With Quantum ESPRESSO 7.5, the formation energy and volume per atom were computed at the PBEsol level for 12 crystals that contain hafnium, which are collected in the following table.

| crystal | formation energy (eV/atom) | volume per atom (Å³) |
|---|---|---|
| ZrHfO4 (P-4m2) | -3.55 | 10.99 |
| ZrHf2GeO8 (I-42m) | -3.13 | 10.73 |
| ZrHfTi2Pb4O12 (I4mm) | -2.50 | 13.43 |
| Zr3HfN4 (Pm-3m) | -1.97 | 11.68 |
| ZrHf2TiN4 (Cmmm) | -1.94 | 10.99 |
| Zr7HfC3N5 (Cm) | -1.63 | 12.09 |
| Hf2SiN4 (spinel) | -1.40 | 11.48 |
| HfCrCN (Cm) | -0.85 | 10.19 |
| HfTi2VSi4 (Pmm2) | -0.51 | 14.83 |
| HfTi4Ta2VSi8 (Cmmm) | -0.48 | 14.71 |
| Hf3Mo3Sn2 (R32) | -0.16 | 18.35 |
| HfTa2CrW2 (C2/m) | 0.10 | 16.79 |

For most crystals in the table, a higher formation energy is accompanied by a larger volume per atom. An exception to this tendency is HfCrCN: its formation energy is higher than that of ZrHfTi2Pb4O12 (-0.85 eV/atom against -2.50 eV/atom), yet its volume per atom is smaller (10.19 Å³ against 13.43 Å³). Among the listed crystals, the volume per atom of Hf3Mo3Sn2 is largest and that of HfCrCN is smallest, with 18.35 Å³ and 10.19 Å³ respectively. These calculations give no indication of whether every crystal listed can be made. Some of the crystals exist only on paper.